To get a feel for how such data can be read, we start from a table of 13 crystals of space group P6_3. Their volume per atom, density and minimum direct gap were calculated with PBEsol in GPAW.

```
crystal   volume per atom (Å³)  density (g/cm³)  minimum direct gap (eV)
LuH3O3                    8.02            6.683                     3.79
YH3O3                     8.30            4.001                     4.03
SiCO4                    11.61            2.482                     6.18
NaBeAgF4                 13.34            3.839                     2.44
KNaBeF4                  15.36            2.271                     6.32
RbNaBeF4                 16.44            2.792                     6.34
SiGeO4                   16.68            2.734                     4.24
CsNaBeF4                 17.89            3.195                     6.46
TiGeO4                   21.25            2.403                     4.24
HfTiO4                   27.15            2.959                     4.06
SbCl3                    29.57            3.202                     3.12
SbBr3                    34.00            4.413                     2.23
SbI3                     39.53            5.276                     1.24
```

If we sort the table by minimum direct gap, CsNaBeF4 comes out on top with 6.46 eV, and SbI3 sits at the bottom with 1.24 eV. In most cases, the crystal with the larger minimum direct gap of a pair is also the one whose density is lower, so one property tends to fall as the other rises. Not every pair follows the trend, however. CsNaBeF4 has a larger minimum direct gap than TiGeO4, with 6.46 eV compared with 4.24 eV, but its density of 3.195 g/cm³ is higher than the 2.403 g/cm³ of TiGeO4.